The density of states near the Fermi level, change in volume per atom and distance to the site's neighbours given here for 11 point defects in crystals that contain platinum were obtained by calculation, using PBEsol as implemented in VASP.

```
crystal   crystal structure                                           defect  DOS within 0.4 eV of the Fermi level (states/eV per atom)  change in volume (%)  mean distance to neighbours (Å)
La2AuPt                Amm2                                         8.33% Sr                                                      0.759                 0.495                           3.1904
LaZnPt2            P6_3/mmc                       In-doped, cell of 24 atoms                                                      0.470                 1.862                           2.7197
PtIr6                  Immm                                           25% Co                                                      1.030                −1.040                           2.6886
PtIrMo6                Pm-3                       Au-doped, cell of 32 atoms                                                      1.005                 0.396                           2.7892
Au3Pt4                 R-3m                                           25% Pd                                                      0.996                −0.382                           2.7902
LaPt5                P6/mmm                                           25% Ba                                                      0.655                 0.843                           3.3792
Al2Cu4Pt                R3m                                           25% Cd                                                      0.363                10.736                           2.8988
PtSi                   Pnma                                         6.25% Sb                                                      0.262                 2.369                           2.7536
CuPt                   R-3m                       Zn-doped, cell of 32 atoms                                                      0.477                −0.371                           2.6478
TiPt3                  Cmmm  25% Zr, −0.5% biaxial strain in the (110) plane                                                      0.469                 1.264                           2.7897
AgPt                   R-3m                                         6.25% Li                                                      0.476                −0.782                           2.7670
```

The change in volume per atom and the density of states near the Fermi level tend to run in opposite directions here: a larger change in volume per atom usually comes with a lower density of states near the Fermi level. La2AuPt with 8.33% Sr and AgPt with 6.25% Li go against this tendency. The change in volume per atom of La2AuPt with 8.33% Sr (0.495 %) is larger than that of AgPt with 6.25% Li (−0.782 %), yet its density of states near the Fermi level (0.759 states/eV per atom) is higher than the density of states near the Fermi level of AgPt with 6.25% Li (0.476 states/eV per atom).